Crystals of two elements: calculated net spin moments per atom

We calculated the net spin moments per atom of 13 crystals of two elements with PBEsol in CP2K 2026.2. The results are collected in the table. Structural relaxation was done separately, with PBE, before these calculations. The column with the mean atomic mass follows from the formula alone.

```
crystal             net moment per atom (μB)  mean atomic mass (u)
NiF2 (rutile)                           0.00                  32.2
Cr2S3 (R-3)                             0.00                  40.0
MnRu3 (P4/mmm)                          0.00                  89.5
Ti3Ag (Cu3Au type)                      0.00                  62.9
Au7Mo (Im-3m)                           0.00                 184.3
ScNi5 (P6/mmm)                          0.26                  56.4
CoAg (WC type)                          0.94                  83.4
CrSi2 (fluorite)                        0.94                  36.1
CoPt (P4/mmm)                           1.18                 127.0
FeCo3 (P-6m2)                           1.85                  58.2
Fe5Pt3 (Cmmm)                           1.93                 108.1
FeCo (Imma)                             2.25                  57.4
Fe5Co3 (Cmmm)                           2.31                  57.0
```

Averaged over the 4 crystals that contain iron, the net spin moment per atom is 2.08 μB, compared with 0.37 μB for the rest. In this table, the net spin moment per atom and the mean atomic mass show no clear relation.